This table reports the densities of states near the Fermi level of 14 crystals of space group P6_3/mmc, calculated with PBE using SIESTA 5.4.2. For every crystal, the structure entering these calculations had first been relaxed with PBEsol. Mean atomic masses were obtained from the formulas and are not outputs of the calculations.

<table>
<tr><th>crystal</th><th>DOS within 0.2 eV of the Fermi level (states/eV per atom)</th><th>mean atomic mass (u)</th></tr>
<tr><td>PdPt2</td><td>1.776</td><td>165.5</td></tr>
<tr><td>Hf2S</td><td>0.420</td><td>129.7</td></tr>
<tr><td>InAg2</td><td>0.226</td><td>110.2</td></tr>
<tr><td>LaInGe</td><td>0.300</td><td>108.8</td></tr>
<tr><td>Co3W</td><td>0.679</td><td>90.2</td></tr>
<tr><td>NiRu2</td><td>1.129</td><td>86.9</td></tr>
<tr><td>CoCuSn</td><td>0.702</td><td>80.4</td></tr>
<tr><td>ScTaP2</td><td>0.131</td><td>72.0</td></tr>
<tr><td>Nb2Al</td><td>0.737</td><td>70.9</td></tr>
<tr><td>ReC2</td><td>0.382</td><td>70.1</td></tr>
<tr><td>ReB2</td><td>0.209</td><td>69.3</td></tr>
<tr><td>TiAs</td><td>0.432</td><td>61.4</td></tr>
<tr><td>Co3Si</td><td>1.118</td><td>51.2</td></tr>
<tr><td>RuB2</td><td>0.349</td><td>40.9</td></tr>
</table>

Of all entries, ScTaP2 has the lowest density of states near the Fermi level at 0.131 states/eV per atom, whereas PdPt2 reaches 1.776 states/eV per atom, the highest density of states near the Fermi level listed. Within this set, the mean atomic mass does not follow the density of states near the Fermi level in any obvious way.